The table below covers 9 crystals of the Cu3Au type. The Fermi velocity and density of states near the Fermi level in it were calculated with r2SCAN, using GPAW 26.7.0. The structures weren't relaxed again. They had been relaxed with PBE before. You get the mean atomic mass straight from the formula, so it isn't a calculated result.

\begin{tabular}{lrrr}
\hline
crystal & mean Fermi velocity (×10⁵ m/s) & DOS within 0.2 eV of the Fermi level (states/eV per atom) & mean atomic mass (u) \\
\hline
MgZr3 & 2.12 & 1.06 & 74.49 \\
Zr3Cd & 2.83 & 0.86 & 96.52 \\
Ni3Pt & 2.96 & 1.23 & 92.79 \\
Pt3Sn & 3.13 & 0.28 & 175.99 \\
NiPt3 & 3.17 & 1.35 & 160.98 \\
VAg3 & 3.84 & 0.46 & 93.64 \\
ZnPt3 & 3.98 & 0.96 & 162.66 \\
InPt3 & 4.09 & 0.74 & 175.01 \\
LaTl3 & 6.20 & 0.55 & 188.01 \\
\hline
\end{tabular}

If you sort by Fermi velocity, you'll see that the mean atomic mass mostly goes up along with it, so a higher Fermi velocity tends to come with a higher mean atomic mass. Not every crystal fits, though. VAg3 has a Fermi velocity of 3.84 ×10⁵ m/s against 3.13 ×10⁵ m/s for Pt3Sn, but its mean atomic mass, at 93.64 u, is lower than the 175.99 u of Pt3Sn. For Fermi velocity, the two ends are LaTl3 at 6.20 ×10⁵ m/s and MgZr3 at 2.12 ×10⁵ m/s.